For 12 films that contain chlorine, we calculated the ionisation energy, electron affinity and minimum direct gap with PBE+D3(BJ), using CP2K 2026.2. The results are collected in the table below. We used structures that had previously been relaxed with PBEsol.

```
crystal             crystal structure                     film  ionisation energy (eV)  electron affinity (eV)  minimum direct gap (eV)
Sr4H7Cl(001)                        –  14 Å, Cl at the surface                    5.72                   2.470                    3.559
Ba3ICl5(10-10)                      –   14 Å, I at the surface                    6.41                   2.820                    3.628
Ba3Cl5F(10-10)                      –   14 Å, F at the surface                    6.85                   1.939                    4.906
Cd2AsCl(11-20)                    R3m                    8.8 Å                    5.10                   4.169                    0.926
Ba3BrCl5(10-10)                     –  14 Å, Br at the surface                    6.91                   2.449                    4.540
K2MgCl4(100)                   I4/mmm                    4.9 Å                    6.57                   1.885                    5.018
CuCl(11-20)                  wurtzite                    3.7 Å                    4.86                   3.175                    1.687
Rb4HCl3(110)                   P4/mmm                    6.5 Å                    3.98                   0.834                    3.227
NaLiCl2(11-20)                   R-3m                    5.6 Å                    6.18                   1.901                    4.282
Na3LiAgBr2Cl3(100)               Imm2                    7.9 Å                    5.49                   3.106                    2.594
BaCl2(10-10)                        –  14 Å, Cl at the surface                    6.91                   2.201                    4.714
BaSrBiCl(110)                  P4/mmm                    9.9 Å                    3.13                   2.640                    0.488
```

Broadly, where the ionisation energy is higher, the minimum direct gap is larger too. One departure concerns Ba3BrCl5(10-10) and K2MgCl4(100). With 6.91 eV, Ba3BrCl5(10-10) has a higher ionisation energy than K2MgCl4(100) with 6.57 eV, but its minimum direct gap is smaller: 4.540 eV compared with 5.018 eV. A second exception is Cd2AsCl(11-20), which has a higher ionisation energy than Rb4HCl3(110) (5.10 eV against 3.98 eV), yet its minimum direct gap is smaller than that of Rb4HCl3(110) (0.926 eV against 3.227 eV).